# Table of mean nearest-neighbour distances for crystals that contain boron

This page collects 18 crystals that contain boron together with their mean nearest-neighbour distances, which we calculated with r2SCAN using the unnamed code. The mean atomic mass is included for reference and is fixed by the formula, not by any calculation.

| crystal | structure | mean nearest-neighbour distance (Å) | mean atomic mass (u) |
|---|---|---|---|
| GaAg2BTe3Se | P1 | 2.36 | 94.8 |
| WMoSiB | P3m1 | 2.33 | 79.7 |
| LaRh3B2 | P6/mmm | 2.38 | 78.2 |
| AlIn2BAs4 | Cm | 2.33 | 70.9 |
| GaAg2BSe3S | P1 | 2.19 | 70.7 |
| AgBSe2 | I-42d | 2.23 | 69.2 |
| AuBS2 | I-42d | 2.09 | 68.0 |
| HfTiB2 | Pmn2_1 | 2.13 | 62.0 |
| GaIn2BP4 | Pm | 2.23 | 54.3 |
| NbB | rock salt | 2.30 | 51.9 |
| LaNi2B2C | I4/mmm | 1.90 | 48.3 |
| Ti6GaSiB | P-6 | 2.49 | 44.0 |
| NbV2B3 | P-3m1 | 2.18 | 37.9 |
| WMoB8 | Pmmm | 1.87 | 36.6 |
| Sc2B2S5O | C2 | 1.80 | 28.8 |
| CsBe2BO3F2 | R32 | 1.62 | 27.5 |
| LiAgB2O4 | I-4 | 1.68 | 25.1 |
| ScAlB2N4 | Pm | 1.68 | 18.7 |

Looking at the mean nearest-neighbour distance, the values span from 1.62 Å for CsBe2BO3F2 to 2.49 Å for Ti6GaSiB. On the whole, the mean atomic mass follows the mean nearest-neighbour distance: where the mean nearest-neighbour distance is larger, the mean atomic mass tends to be higher too. The tendency does not hold for Ti6GaSiB and GaAg2BSe3S. Although the mean nearest-neighbour distance of Ti6GaSiB is larger (2.49 Å against 2.19 Å), its mean atomic mass is lower than that of GaAg2BSe3S (44.0 u against 70.7 u).